# Computed formation energy and volume per atom for crystals that contain hydrogen

This table gives calculated formation energy and volume per atom for 15 crystals that contain hydrogen. The calculations used MACE-MPA-0 and were run in MACE. Unlike the other columns, the mean atomic mass is derived from the formula rather than from the calculations.

| crystal | structure | formation energy (eV/atom) | volume per atom (Å³) | mean atomic mass (u) |
|---|---|---|---|---|
| ZrV2H4 | I4_1/a | -0.42 | 8.467 | 28.2 |
| LaH2 | fluorite | -0.71 | 14.780 | 47.0 |
| LiSnH3 | P4mm | 0.18 | 17.851 | 25.7 |
| ScNbH2 | Pmmm | -0.34 | 11.555 | 35.0 |
| HgGeH2O4 | Pmc2_1 | -1.14 | 10.262 | 42.4 |
| CaH2 | Pnma | -0.64 | 12.018 | 14.0 |
| AgP2HO6 | R32 | -0.84 | 8.367 | 26.7 |
| LiZnH2 | P4/mmm | -0.02 | 9.516 | 18.6 |
| KErZnH6 | P3m1 | -0.20 | 10.085 | 30.9 |
| BaHCl | P4/nmm | -1.68 | 23.652 | 57.9 |
| GaHO2 | P2_13 | -1.61 | 7.745 | 25.7 |
| NaZnP2HO7 | P-1 | -2.14 | 11.361 | 21.9 |
| YH3O3 | P6_3/m | -2.10 | 8.825 | 20.0 |
| GdH3O3 | P6_3/m | -2.08 | 9.207 | 29.8 |
| HfVH3 | Cmcm | -0.32 | 8.533 | 46.5 |

Within this set, the volume per atom does not follow the formation energy in any recognizable way. A mean formation energy of -1.65 eV/atom is found for the 6 crystals that contain oxygen, against -0.46 eV/atom for all others in the table. At 0.18 eV/atom, LiSnH3 has the highest formation energy in the table, and NaZnP2HO7, at -2.14 eV/atom, has the lowest.